The table lists the maximum gap near the Fermi level, distance to the site's neighbours and change in volume per atom of 11 phosphorus-doped crystals that contain carbon, calculated with r2SCAN in the unnamed plane-wave code.

```
crystal	crystal structure	defect	max. gap near the Fermi level (eV)	mean distance to neighbours (Å)	change in volume (%)
GeC	wurtzite	P-doped, cell of 48 atoms	2.66	1.84	-0.6
Al2CS	R3m	P-doped, −3.6% biaxial strain in the (0001) plane, cell of 28 atoms	0.90	2.27	1.0
Si5SnC6	P3m1	P-doped, cell of 48 atoms	0.42	2.18	2.4
LaCO	C2/m	P-doped, cell of 24 atoms	1.57	1.62	2.5
SiC	P6_3mc	P-doped, cell of 48 atoms	1.24	2.16	2.5
CuBC4N4	P-43m	P-doped, cell of 40 atoms	2.82	1.54	2.7
C	diamond	P-doped, cell of 54 atoms	3.93	1.70	2.9
Ge2SnC3	Cc	P-doped, cell of 36 atoms	1.49	2.34	3.0
Cd2AgCCl	P4mm	P-doped, cell of 40 atoms	1.07	2.49	3.7
MnCN2	R-3m	P-doped, cell of 32 atoms	1.45	1.61	4.0
KCSN	Pbcm	P-doped, cell of 32 atoms	3.07	1.59	4.4
```

A tendency is seen for the distance to the site's neighbours to be smaller where the maximum gap near the Fermi level is larger. One deviation is found for P-doped GeC and P-doped MnCN2. The maximum gap near the Fermi level is 2.66 eV for P-doped GeC and 1.45 eV for P-doped MnCN2, while the distance to the site's neighbours is 1.84 Å and 1.61 Å, so the distance to the site's neighbours of P-doped GeC is larger despite its larger maximum gap near the Fermi level. Of all entries, P-doped C has the largest maximum gap near the Fermi level, at 3.93 eV, and P-doped Si5SnC6 the smallest, at 0.42 eV.